Every value in the table below is a calculated one: SIESTA was used with revPBE to obtain the change in volume per atom and distance to the site's neighbours of 6 point defects in crystals that contain zinc.

```
crystal     crystal structure                                                               defect  change in volume (%)  mean distance to neighbours (Å)
Zn7Ag3                   P3m1                                                             14.3% Sn                  9.58                            3.103
ZnS                    P6_3mc                                                               25% Ga                  6.66                            2.543
Zn6SeS5                  P3m1                                                                5% Cl                  1.84                            2.630
Zn3CdSe2S2               P3m1                                                             16.7% Al                  1.37                            2.430
MgZn4O5                   R3m                                                             8.33% Ga                  0.80                            1.942
MgZnO2                 P4/mmm  Li-doped, −1.5% biaxial strain in the (001) plane, cell of 32 atoms                 −0.49                            2.162
```

Zn7Ag3 with 14.3% Sn stands out with the largest change in volume per atom in the table (9.58 %), while the smallest change in volume per atom belongs to Li-doped MgZnO2 (−0.49 %). As a rule, though not without exceptions, the crystals whose change in volume per atom is larger also have a larger distance to the site's neighbours. Look at ZnS with 25% Ga and Zn6SeS5 with 5% Cl to see that the rule is not strict: ZnS with 25% Ga has a larger change in volume per atom (6.66 % against 1.84 %), but a smaller distance to the site's neighbours (2.543 Å against 2.630 Å).